Each row of the table is one of 15 crystals of three elements, and the columns give the elastic constant C12 and longitudinal speed of sound. These values were obtained by calculation with PBEsol in VASP.

```
crystal         structure  C12 (GPa)  longitudinal speed of sound (km/s)
Ti4CN2             I4/mmm      156.9                                9.08
ScAl3N4             Pm-3m      148.4                               11.05
ZnGeO3               R-3c      143.5                                5.52
CoNiPd               I4mm      102.1                                5.79
HfSiC2             P6_3mc      101.4                                5.81
Al3CuPt              P3m1       92.7                                5.65
KFeF3    cubic perovskite       54.2                                5.68
Cd2SeS              I-42d       50.8                                3.87
WMoO6              P4/mmm       47.0                                8.41
Hg2TeS              I-42d       44.2                                2.98
BaAuP            P6_3/mmc       43.7                                3.78
MgZnSe2               R3m       40.9                                4.39
LaTlS2               R-3m       28.5                                3.56
RbAgS              P4/nmm       14.5                                3.13
LiBiH6                R-3        6.9                                2.77
```

Of all the crystals listed, ScAl3N4 has the highest longitudinal speed of sound and LiBiH6 the lowest longitudinal speed of sound, with 11.05 km/s and 2.77 km/s. As a rough rule, crystals with a higher longitudinal speed of sound also tend to have a higher elastic constant C12. Not every pair follows this rule. WMoO6 has a higher longitudinal speed of sound than ZnGeO3 (8.41 km/s against 5.52 km/s), yet its elastic constant C12 is lower: 47.0 GPa against 143.5 GPa.